Listed below are 9 elemental crystals together with their density and volume per atom, as calculated in ABACUS at the LDA-PW92 level.

| crystal | structure | density (g/cm³) | volume per atom (Å³) |
|---|---|---|---|
| Na | bcc | 1.1 | 33.28 |
| Pb | fcc | 11.7 | 29.34 |
| P | Cmce | 3.0 | 17.21 |
| Nb | bcc | 9.0 | 17.11 |
| Ta | bcc | 17.7 | 17.00 |
| Au | fcc | 19.8 | 16.54 |
| Ti | bcc | 5.0 | 15.86 |
| Fe | bcc | 8.9 | 10.42 |
| C | diamond | 3.6 | 5.53 |

Of the crystals listed, Au has the highest density (19.8 g/cm³) and Na the lowest (1.1 g/cm³). In this table there is no clear relation between the density and the volume per atom. The relation to keep in mind is density = mean atomic mass / volume per atom. Taking u and Å³ as units, a factor of 1.6605 yields g/cm³. Keep in mind that LDA-PW92 usually underestimates volumes slightly and therefore overestimates densities slightly.